**Table of effective hole mass, ionisation energy and electron affinity for sheets that contain tin**

The table below lists the effective hole mass, ionisation energy and electron affinity of 6 sheets that contain tin. All values were calculated with PBE+D3(BJ) in the unnamed plane-wave code.

| crystal | form | hole mass (mₑ) | ionisation energy (eV) | electron affinity (eV) |
|---|---|---|---|---|
| BaSnF4 | 2 layers | 1.8 | 5.578 | 2.16 |
| SnSeS | 5 layers | 0.6 | 6.068 | 5.32 |
| Sn3Se2S4 | single layer | 0.5 | 6.442 | 5.17 |
| PtSnSe2S2 | single layer | 0.4 | 5.430 | 4.69 |
| SnS2 | 2 layers | 0.5 | 6.726 | 5.28 |
| PtSnS4 | single layer | 0.5 | 6.081 | 4.86 |

Of the crystals in the table, BaSnF4 has the largest effective hole mass, at 1.8 mₑ, and PtSnSe2S2 has the smallest, at 0.4 mₑ. For these crystals, the effective hole mass does not follow the ionisation energy in any clear way.